**Point defects in crystals that contain carbon: calculated density of states near the Fermi level and defect formation energy**

The values below are density of states near the Fermi level and defect formation energy of 19 point defects in crystals that contain carbon, computed with PBE as implemented in Quantum ESPRESSO.

<table>
<tr><th>crystal</th><th>crystal structure</th><th>defect</th><th>DOS within 0.4 eV of the Fermi level (states/eV per atom)</th><th>defect formation energy (eV)</th></tr>
<tr><td>Nb2InC</td><td>P6_3/mmc</td><td>C-on-In antisite, cell of 32 atoms</td><td>0.47</td><td>3.1</td></tr>
<tr><td>Ti2CN</td><td>P4/mmm</td><td>Ti vacancy (next to 4 C and 2 N), cell of 31 atoms</td><td>0.29</td><td>6.4</td></tr>
<tr><td>Hf2Ti2CN3</td><td>R-3m</td><td>C vacancy, cell of 31 atoms</td><td>0.36</td><td>1.9</td></tr>
<tr><td>Nb2WCN2</td><td>P3m1</td><td>O interstitial, cell of 25 atoms</td><td>0.19</td><td>3.9</td></tr>
<tr><td>ZrHf3C3N</td><td>Pmmm</td><td>C vacancy (next to 4 Hf and 2 Zr), cell of 31 atoms</td><td>0.19</td><td>1.3</td></tr>
<tr><td>Ta2Mo2CN3</td><td>P3m1</td><td>Ta vacancy (next to 6 N), cell of 31 atoms</td><td>0.43</td><td>3.8</td></tr>
<tr><td>Si3Ge2C</td><td>Cm</td><td>Ge interstitial, cell of 37 atoms</td><td>0.10</td><td>2.4</td></tr>
<tr><td>ScTaC2</td><td>R-3m</td><td>Ta-on-Sc antisite, cell of 28 atoms</td><td>0.18</td><td>-0.4</td></tr>
<tr><td>HfTiC2</td><td>R-3m</td><td>N interstitial, cell of 29 atoms</td><td>0.21</td><td>3.0</td></tr>
<tr><td>TiNbCN</td><td>P4/mmm</td><td>Ti-on-Nb antisite, cell of 32 atoms</td><td>0.40</td><td>-1.0</td></tr>
<tr><td>HfTa2NbC3</td><td>R3m</td><td>Nb-on-Ta antisite (6-fold site), cell of 28 atoms</td><td>0.42</td><td>0.1</td></tr>
<tr><td>Si3GeSn2C4</td><td>Cm</td><td>Ge-on-Si antisite (next to 2 C), cell of 30 atoms</td><td>0.10</td><td>0.8</td></tr>
<tr><td>TaWCN</td><td>Pmm2</td><td>N vacancy, cell of 31 atoms</td><td>0.24</td><td>3.9</td></tr>
<tr><td>TiTaNbC3</td><td>P2/m</td><td>Ti vacancy, cell of 23 atoms</td><td>0.28</td><td>6.0</td></tr>
<tr><td>Si5Ge2C3</td><td>P3m1</td><td>Si-on-C antisite (site 2 of 3), cell of 30 atoms</td><td>0.23</td><td>1.1</td></tr>
<tr><td>TaSiC2</td><td>P3m1</td><td>Si vacancy (site 1 of 2), +1.5% biaxial strain in the (0001) plane, cell of 31 atoms</td><td>0.37</td><td>5.5</td></tr>
<tr><td>NbMoCN</td><td>P3m1</td><td>N-on-C antisite, cell of 36 atoms</td><td>0.35</td><td>-0.7</td></tr>
<tr><td>Hf5CN4</td><td>I4/m</td><td>Hf vacancy (next to 2 C and 4 N), cell of 29 atoms</td><td>0.23</td><td>3.0</td></tr>
<tr><td>HfTi3CN3</td><td>R3m</td><td>N-on-C antisite, cell of 32 atoms</td><td>0.37</td><td>-1.6</td></tr>
</table>

Of all entries, the Ti vacancy in Ti2CN has the highest defect formation energy, 6.4 eV, and the N-on-C antisite in HfTi3CN3 the lowest, -1.6 eV. Across the table, knowing the defect formation energy of a crystal says little about its density of states near the Fermi level.